This table covers 6 point defects in crystals that contain bromine. Their distance to the site's neighbours, substitution energy and change in volume per atom were calculated with SevenNet-0+D3(BJ) using SevenNet.

| crystal | crystal structure | defect | mean distance to neighbours (Å) | substitution energy (eV) | change in volume (%) |
|---|---|---|---|---|---|
| AuBr | P4_2/ncm | S-doped, +1.2% biaxial strain in the (001) plane, cell of 32 atoms | 2.31 | 0.924 | -0.55 |
| BaBr2 | Pnma | Se-doped, cell of 24 atoms | 3.34 | 2.260 | -0.40 |
| RbBr | Immm | Ba-doped, +3% biaxial strain in the (110) plane, cell of 32 atoms | 3.26 | -1.411 | -0.08 |
| BiSBr | Pnma | Sn-doped, cell of 24 atoms | 2.86 | 0.080 | 0.02 |
| Ta2PdBr3N3 | Cm | Te-doped, cell of 27 atoms | 2.81 | 1.179 | 0.13 |
| Bi2BrClO2 | Imma | Pb-doped, cell of 24 atoms | 2.51 | 0.801 | 1.64 |

In this set the distance to the site's neighbours is largest for Se-doped BaBr2 (3.34 Å) and smallest for S-doped AuBr (2.31 Å). In this set, the change in volume per atom does not follow the distance to the site's neighbours in any recognizable way.

The defects are neutral, and their energies are for atoms exchanged with the pure elements.